### Comparing point defects in crystals that contain zirconium by change in volume per atom, density of states near the Fermi level and distance to the site's neighbours

Here we look at 15 point defects in crystals that contain zirconium. For each one, the table gives the change in volume per atom, density of states near the Fermi level and distance to the site's neighbours as calculated with r2SCAN using the unnamed code.

```
crystal     crystal structure                                           defect  change in volume (%)  DOS within 0.4 eV of the Fermi level (states/eV per atom)  mean distance to neighbours (Å)
Zr2CN                    R-3m                        O-doped, cell of 28 atoms                   0.0                                                       0.24                            2.385
Zr4HfTiN6                  Cm                        O-doped, cell of 36 atoms                   0.1                                                       0.29                            2.322
ZrOs                CsCl type                                         6.25% Co                  −0.3                                                       0.21                            2.813
ZrHfAl4C5                 R3m                       Cl-doped, cell of 33 atoms                   2.9                                                       0.10                            2.673
Zr3HfNb2N6              P-6m2                                         16.7% Sn                   3.8                                                       0.32                            2.797
ZrMoN2                  P-6m2                                            25% W                   0.1                                                       0.39                            2.097
Zr5Te4                   I4/m                                            4% Ta                  −0.6                                                       0.59                            3.102
ZrN                      Immm  12.5% Hf, +3% biaxial strain in the (110) plane                  −0.1                                                       0.31                            2.279
ZrHfTi2Si8               Amm2                       Al-doped, cell of 36 atoms                   0.4                                                       0.24                            2.677
ZrHfC                  Pmn2_1                        Y-doped, cell of 24 atoms                   1.8                                                       0.61                            2.424
ZrTi3Si8                 Amm2                                         6.25% Ge                   0.9                                                       0.27                            2.542
Zr3InN2              P6_3/mmc                        S-doped, cell of 36 atoms                   2.2                                                       0.42                            2.484
Zr2Ti3N5                 R-3m                                          6.67% O                   0.4                                                       0.38                            2.273
ZrTiSn2                Pmn2_1                       As-doped, cell of 32 atoms                  −1.0                                                       0.52                            2.912
Zr5Ga2C3                 R-3m                       Ge-doped, cell of 30 atoms                  −0.5                                                       0.28                            3.146
```

Among these crystals, Y-doped ZrHfC has the highest density of states near the Fermi level (0.61 states/eV per atom). The lowest value, 0.10 states/eV per atom, is found for Cl-doped ZrHfAl4C5. Comparing change in volume per atom and density of states near the Fermi level in this table, no clear relation between the two appears.